## Elastic constant C33 and Young's modulus for crystals that contain niobium

The table lists 14 crystals that contain niobium with their elastic constant C33 and Young's modulus, calculated with MACE-MPA-0 in MACE 0.3.16.

| crystal | structure | C33 (GPa) | Young's modulus (GPa) |
|---|---|---|---|
| Ta2NbC3 | P-3m1 | 597.9 | 516.23 |
| NbW4Si9Ge | I4mm | 555.4 | 426.81 |
| NbWSi4 | P4/mmm | 551.4 | 389.69 |
| Na2TaNbO6 | P4/mmm | 392.4 | 252.85 |
| BaNb2PbO6 | P4/mmm | 257.8 | 152.64 |
| Nb2FeRu | P4/mmm | 241.8 | 119.16 |
| Nb3CoAgMo3 | R3 | 241.8 | 174.35 |
| HfTa2NbAl2Co6 | P3m1 | 269.3 | 179.31 |
| Na2Li2TaNb3O12 | R3 | 187.5 | 122.16 |
| Li16Nb2P8O | R-3 | 90.6 | 74.27 |
| NaNb2AgO6 | R3 | 156.2 | 90.76 |
| Sr2NbPbO6 | P4/mmm | 242.8 | 134.39 |
| Nb2NiIrSi2 | R-3m | 210.0 | 111.85 |
| TiNbPC | P4/mmm | 410.9 | 291.95 |

The highest Young's modulus in the table is found for Ta2NbC3 (516.23 GPa), the lowest for Li16Nb2P8O (74.27 GPa). The elastic constant C33 and the Young's modulus tend to increase together. An exception is Sr2NbPbO6: its elastic constant C33 is higher than that of Nb3CoAgMo3 (242.8 GPa against 241.8 GPa), yet its Young's modulus is lower (134.39 GPa against 174.35 GPa). A mean Young's modulus of 137.84 GPa is found for the 6 crystals that contain oxygen, against 276.17 GPa for the rest.